We report here the mean nearest-neighbour distance and band gap of 10 sheets that contain silver. Each value comes from a PBEsol calculation run in GPAW.

```
crystal      mean nearest-neighbour distance (Å)  band gap (eV)
AgF2                                        2.07            0.0
GaAgTeSe                                    2.53            0.0
AgBiP2Se6                                   2.33            1.4
AgBiAs2Se6                                  2.44            0.7
AgBiCl4                                     2.69            1.6
NaAgBi2Cl8                                  2.70            1.6
AgBr                                        2.71            1.8
AgBiSb2Se6                                  2.59            0.5
Ga2AgSbS5                                   2.40            0.0
Ga3Ag3Se4S2                                 2.37            0.0
```

When the crystals are compared pairwise, the one with the larger band gap mostly has the larger mean nearest-neighbour distance too. Not every pair follows the rule. For AgBiP2Se6 the band gap is 1.4 eV and for GaAgTeSe it is 0.0 eV, yet the mean nearest-neighbour distance of AgBiP2Se6 (2.33 Å) is smaller than that of GaAgTeSe (2.53 Å).